The values of density of states near the Fermi level and defect formation energy below were calculated, not measured. They cover 16 point defects in crystals that contain magnesium and were obtained with r2SCAN in VASP.

```json
[
  {"crystal": "Mg3CuO4", "crystal structure": "Pm-3m", "defect": "O vacancy (next to 6 Mg), cell of 31 atoms", "DOS within 0.4 eV of the Fermi level (states/eV per atom)": 0.26, "defect formation energy (eV)": 7.3},
  {"crystal": "MgSi2B2", "crystal structure": "Pnnm", "defect": "Si vacancy, cell of 29 atoms", "DOS within 0.4 eV of the Fermi level (states/eV per atom)": 0.28, "defect formation energy (eV)": 3.9},
  {"crystal": "La4Mg3Zn", "crystal structure": "Im-3m", "defect": "La vacancy, cell of 31 atoms", "DOS within 0.4 eV of the Fermi level (states/eV per atom)": 0.99, "defect formation energy (eV)": 2.1},
  {"crystal": "MgTi2O4", "crystal structure": "spinel", "defect": "Ti vacancy, cell of 27 atoms", "DOS within 0.4 eV of the Fermi level (states/eV per atom)": 0.47, "defect formation energy (eV)": 1.6},
  {"crystal": "MgAl2Cu", "crystal structure": "Cmcm", "defect": "Cu vacancy, cell of 31 atoms", "DOS within 0.4 eV of the Fermi level (states/eV per atom)": 0.26, "defect formation energy (eV)": 1.4},
  {"crystal": "MgZnAg6", "crystal structure": "P4/mmm", "defect": "Mg interstitial, cell of 33 atoms", "DOS within 0.4 eV of the Fermi level (states/eV per atom)": 0.26, "defect formation energy (eV)": 1.3},
  {"crystal": "Mg4Ag3Au", "crystal structure": "Im-3m", "defect": "Mg-on-Au antisite, cell of 64 atoms", "DOS within 0.4 eV of the Fermi level (states/eV per atom)": 0.27, "defect formation energy (eV)": 1.1},
  {"crystal": "MgCu2", "crystal structure": "cubic Laves", "defect": "Mg-on-Cu antisite, cell of 24 atoms", "DOS within 0.4 eV of the Fermi level (states/eV per atom)": 0.37, "defect formation energy (eV)": 0.9},
  {"crystal": "MgZn2", "crystal structure": "cubic Laves", "defect": "H interstitial, cell of 25 atoms", "DOS within 0.4 eV of the Fermi level (states/eV per atom)": 0.24, "defect formation energy (eV)": 0.8},
  {"crystal": "YMgAg", "crystal structure": "P-62m", "defect": "Mg vacancy (9-fold site), cell of 26 atoms", "DOS within 0.4 eV of the Fermi level (states/eV per atom)": 0.84, "defect formation energy (eV)": 0.6},
  {"crystal": "MgZn2As2P4", "crystal structure": "P-42m", "defect": "Zn vacancy, cell of 35 atoms", "DOS within 0.4 eV of the Fermi level (states/eV per atom)": 0.39, "defect formation energy (eV)": 0.5},
  {"crystal": "YMg2", "crystal structure": "P6_3/mmc", "defect": "Y-on-Mg antisite (site 1 of 2), cell of 36 atoms", "DOS within 0.4 eV of the Fermi level (states/eV per atom)": 0.98, "defect formation energy (eV)": 0.3},
  {"crystal": "La2MgIn9", "crystal structure": "P-3m1", "defect": "Mg interstitial, cell of 37 atoms", "DOS within 0.4 eV of the Fermi level (states/eV per atom)": 0.47, "defect formation energy (eV)": 0.1},
  {"crystal": "Mg4Pd3", "crystal structure": "R-3", "defect": "H interstitial, cell of 29 atoms", "DOS within 0.4 eV of the Fermi level (states/eV per atom)": 0.34, "defect formation energy (eV)": 0.0},
  {"crystal": "LiMg14Sn", "crystal structure": "Amm2", "defect": "Li-on-Mg antisite (site 7 of 7), cell of 32 atoms", "DOS within 0.4 eV of the Fermi level (states/eV per atom)": 0.35, "defect formation energy (eV)": -0.2},
  {"crystal": "Mg3Sb2P4", "crystal structure": "P-43m", "defect": "Sb vacancy (site 1 of 2), cell of 35 atoms", "DOS within 0.4 eV of the Fermi level (states/eV per atom)": 0.20, "defect formation energy (eV)": -1.2}
]
```

The density of states near the Fermi level ranges from 0.20 states/eV per atom for the Sb vacancy in Mg3Sb2P4 to 0.99 states/eV per atom for the La vacancy in La4Mg3Zn. No clear pattern links the density of states near the Fermi level to the defect formation energy in this set.